For 8 crystals that contain sodium, the minimum direct gap and effective electron mass were calculated with PBE, using CP2K. The results are given in the following table. These calculations were performed on structures relaxed in advance with r2SCAN. The column for the mean atomic mass was determined by the formula of each compound, not by the calculations.

```
crystal     structure  minimum direct gap (eV)  electron mass (mₑ)  mean atomic mass (u)
K3NaTe2O6         P-3                     3.80                 1.2                  41.0
NaLaZr2O6       I-42m                     3.73                 1.1                  44.0
Na3VO4          I-42m                     4.13                 2.3                  23.0
NaSn2BiO6        P4mm                     1.76                 0.3                  56.5
NaLaHfPbO6      F-43m                     2.64                 0.3                  64.4
NaLaZr2O6      P4/mmm                     3.31                 0.5                  44.0
NaHSO4         P2_1/c                     5.83                 0.6                  17.2
NaLaSn2O6      P4/mmm                     2.03                 0.2                  49.5
```

In most cases, a larger effective electron mass was accompanied by a larger minimum direct gap. An exception to this tendency was K3NaTe2O6: its effective electron mass was larger than that of NaHSO4 (1.2 mₑ against 0.6 mₑ), yet its minimum direct gap was smaller (3.80 eV against 5.83 eV). Of the crystals in the table, Na3VO4 had the largest effective electron mass, at 2.3 mₑ, and NaLaSn2O6 the smallest, at 0.2 mₑ.